**Results for point defects in crystals that contain lithium: defect formation energy and maximum gap near the Fermi level**

Each of the 10 point defects in crystals that contain lithium in the table was calculated with PBE in VASP, and the columns give the resulting defect formation energy and maximum gap near the Fermi level.

<table>
<tr><th>crystal</th><th>crystal structure</th><th>defect</th><th>defect formation energy (eV)</th><th>max. gap near the Fermi level (eV)</th></tr>
<tr><td>LiBr</td><td>rock salt</td><td>Br vacancy, cell of 53 atoms</td><td>0.87</td><td>3.312</td></tr>
<tr><td>NaLiNb2O6</td><td>R3</td><td>Li-on-Na antisite, cell of 40 atoms</td><td>-0.25</td><td>3.291</td></tr>
<tr><td>Li5CuCl6</td><td>P3m1</td><td>Li vacancy (site 3 of 5), cell of 35 atoms</td><td>3.18</td><td>2.598</td></tr>
<tr><td>LiNbO3</td><td>R3c</td><td>Nb-on-Li antisite, cell of 40 atoms</td><td>2.47</td><td>2.461</td></tr>
<tr><td>Li2MnCl4</td><td>I4/mmm</td><td>Cl vacancy (5-fold site), cell of 27 atoms</td><td>4.03</td><td>2.280</td></tr>
<tr><td>LiMg6GaO8</td><td>P4/mmm</td><td>Ga-on-Mg antisite (site 3 of 3), cell of 32 atoms</td><td>4.01</td><td>2.009</td></tr>
<tr><td>Li3As</td><td>Fm-3m</td><td>Li vacancy (next to 4 As and 4 Li), cell of 63 atoms</td><td>0.57</td><td>1.164</td></tr>
<tr><td>Na2LiGaAs2</td><td>Cmce</td><td>Li-on-Na antisite (site 2 of 2), cell of 24 atoms</td><td>0.06</td><td>0.662</td></tr>
<tr><td>Li2MgMn3O8</td><td>R-3m</td><td>Mn-on-Li antisite, cell of 28 atoms</td><td>1.49</td><td>0.294</td></tr>
<tr><td>Li2ZnSeO</td><td>P4/mmm</td><td>Zn-on-Li antisite, cell of 40 atoms</td><td>2.07</td><td>0.263</td></tr>
</table>

The maximum gap near the Fermi level ranges from 0.263 eV for the Zn-on-Li antisite in Li2ZnSeO to 3.312 eV for the Br vacancy in LiBr. The data give no sign of a clear connection between maximum gap near the Fermi level and defect formation energy.

Each defect is neutral, and its energy is defined by exchange of atoms with the pure elements.